Here we look at 11 crystals of space group P-6m2 that contain carbon. For each one, PET-OMAD-S calculations in UPET 0.3.1 gave the elastic constant C11, elastic constant C12 and mean nearest-neighbour distance shown in the table. Keep in mind that such calculations cannot show whether every one of these crystals can be made, and some are known only on paper.

```
crystal     C11 (GPa)  C12 (GPa)  mean nearest-neighbour distance (Å)
Sc2Pb2P2C        81.3         57                               2.4284
Cd3Pb3B2C2      103.6         59                               2.3827
Cd3Si3B2C2      202.7        114                               2.1280
Zr4AlCdC2       206.6         67                               2.4801
HfAlWC          298.1         91                               2.3352
Ta6AlSiC4       339.5        127                               2.2780
NbRuCN          363.3        279                               2.0289
TaNb4C5         428.3        149                               2.2522
TaNb2C3         429.0        148                               2.2517
HfTaC2          482.5        139                               2.2411
TaMo4CN4        527.1        201                               2.1688
```

As a rule, the higher the elastic constant C12, the smaller the mean nearest-neighbour distance, though not without exceptions. Not every pair follows this. For TaNb4C5 and Cd3Si3B2C2 the elastic constant C12 is 149 GPa and 114 GPa, and the mean nearest-neighbour distance is 2.2522 Å and 2.1280 Å, so TaNb4C5 has the higher elastic constant C12 but the larger mean nearest-neighbour distance. The mean nearest-neighbour distance ranges from 2.0289 Å for NbRuCN up to 2.4801 Å for Zr4AlCdC2.